### Effective hole mass and band gap for a set of crystals that contain phosphorus

For 6 crystals that contain phosphorus, the effective hole mass and band gap were calculated with vdW-DF-cx, using SIESTA 5.4.2, and are given in the following table. The crystal structures had previously been relaxed with PBE. Unlike the other columns, the mean atomic mass is obtained from the formula and not from calculation.

| crystal | structure | hole mass (mₑ) | mean atomic mass (u) | band gap (eV) |
|---|---|---|---|---|
| Al7SbAs3P3 | P1 | 0.337 | 45 | 1.4 |
| Al7Sb2As2P3 | P1 | 0.320 | 48 | 1.3 |
| Al7Sb3AsP3 | P1 | 0.308 | 52 | 1.2 |
| AlInP2 | R3m | 0.298 | 51 | 1.2 |
| Al7Sb4P3 | C2 | 0.291 | 55 | 1.2 |
| Al4SbAs2P | Amm2 | 0.232 | 51 | 0.7 |

The largest effective hole mass in the table belongs to Al7SbAs3P3, with 0.337 mₑ, and the smallest to Al4SbAs2P, with 0.232 mₑ. Crystals with a larger band gap tend to have a larger effective hole mass as well.